Table of Grüneisen parameter, formation energy and linear thermal expansion coefficient at 300 K for crystals of space group Pm-3m that contain sulfur

The values below are Grüneisen parameter, formation energy and linear thermal expansion coefficient at 300 K of 12 crystals of space group Pm-3m that contain sulfur, computed with PBEsol as implemented in VASP.

| crystal | Grüneisen parameter at 300 K | formation energy (eV/atom) | linear thermal expansion at 300 K (×10⁻⁶/K) |
|---|---|---|---|
| La3YS4 | 1.74 | -2.1851 | 10.4 |
| Ba4SeS3 | 1.46 | -2.1194 | 13.4 |
| BaCa3S4 | 1.60 | -2.0883 | 14.7 |
| Y4SeS3 | 1.92 | -2.0528 | 11.9 |
| Ca4TeS3 | 1.66 | -1.9722 | 16.3 |
| Y4P3S | 1.51 | -1.8554 | 9.2 |
| Li8SeS3 | 1.22 | -1.3299 | 22.4 |
| Li8Se3S | 1.21 | -1.2805 | 23.1 |
| Mg3PbS4 | 2.29 | -1.1070 | 21.1 |
| K8SeS3 | 1.33 | -1.0750 | 27.0 |
| Na8SeS3 | 1.32 | -1.0567 | 25.2 |
| LaPb3S4 | 1.97 | -0.9244 | 16.7 |

Of all entries, LaPb3S4 has the highest formation energy, -0.9244 eV/atom, and La3YS4 the lowest, -2.1851 eV/atom. Where the formation energy is higher, the linear thermal expansion coefficient at 300 K is usually larger too. Compare Y4P3S and Ba4SeS3: the formation energy is -1.8554 eV/atom for Y4P3S and -2.1194 eV/atom for Ba4SeS3, yet the linear thermal expansion coefficient at 300 K of Y4P3S, 9.2 ×10⁻⁶/K, is smaller than that of Ba4SeS3, 13.4 ×10⁻⁶/K.